Here are the mean nearest-neighbour distance and work function I calculated for 15 sheets that contain tantalum, using r2SCAN as implemented in the unnamed plane-wave code.

| crystal | mean nearest-neighbour distance (Å) | work function (eV) |
|---|---|---|
| Ta2NiTe5 | 2.65 | 4.7 |
| TaMo3Se8 | 2.54 | 5.5 |
| TaMo3S8 | 2.41 | 6.0 |
| TaMo3Te8 | 2.74 | 5.1 |
| Ta2NiSe5 | 2.46 | 5.1 |
| HfTaSe3S | 2.55 | 5.0 |
| TaMoSe4 | 2.56 | 5.6 |
| Ta2PdTe5 | 2.73 | 4.8 |
| TaSnSe4 | 2.62 | 5.4 |
| Ta4MoS10 | 2.45 | 6.0 |
| HfTaSe4 | 2.62 | 4.9 |
| ZrTaMo2Se8 | 2.57 | 5.7 |
| ZrTaSe4 | 2.62 | 5.0 |
| TaMoS4 | 2.43 | 6.1 |
| TaFeSe4 | 2.45 | 5.0 |

The work function ranges from 4.7 eV for Ta2NiTe5 up to 6.1 eV for TaMoS4. The work function tends to move opposite to the mean nearest-neighbour distance, in the sense that crystals whose mean nearest-neighbour distance is larger mostly have a smaller work function.

Not every pair fits, though. ZrTaMo2Se8 has a mean nearest-neighbour distance of 2.57 Å and TaFeSe4 one of 2.45 Å, so ZrTaMo2Se8 is the one with the larger mean nearest-neighbour distance, and still its work function of 5.7 eV is larger than the 5.0 eV of TaFeSe4. A further case is TaMo3Te8 set against HfTaSe4. Even though the mean nearest-neighbour distance of TaMo3Te8 (2.74 Å) is larger than that of HfTaSe4 (2.62 Å), its work function is larger, at 5.1 eV compared with 4.9 eV for HfTaSe4. The 7 crystals that contain molybdenum have a mean work function of 5.7 eV, while the others average 5.0 eV.